Calculation setup: MACE-MPA-0, code MACE. The table gives distance to the site's neighbours and change in volume per atom for 10 point defects in crystals that contain silicon.

| crystal | crystal structure | defect | mean distance to neighbours (Å) | change in volume (%) |
|---|---|---|---|---|
| TiSi | Cmmm | Zr-doped, cell of 32 atoms | 2.8445 | 1.77 |
| Si3Ge2Sn5 | R3m | 6.67% Tl | 2.7642 | -0.07 |
| CdSiN2 | Pna2_1 | O-doped, cell of 32 atoms | 1.7912 | 0.48 |
| HfNi2Si2 | I4/mmm | Pt-doped, cell of 25 atoms | 2.3815 | 1.69 |
| SiGe7 | P3m1 | 14.3% Ga | 2.4649 | 0.13 |
| Si2Ge3SnN8 | Pm | 6.25% C | 1.9201 | 0.80 |
| SnSiO4 | Cmmm | Bi-doped, +1% biaxial strain in the (001) plane, cell of 24 atoms | 2.1648 | 2.08 |
| Si7Ge | Cm | B-doped, cell of 32 atoms | 2.0837 | -2.83 |
| NiPtIr2Si4 | Pm | 6.25% Ga | 2.6212 | 0.62 |
| Mn2SiS4 | Pnma | Al-doped, cell of 28 atoms | 2.4738 | -1.08 |

Distance to the site's neighbours ranges from 1.7912 Å for O-doped CdSiN2 to 2.8445 Å for Zr-doped TiSi. In this set, change in volume per atom does not follow distance to the site's neighbours in any clear way.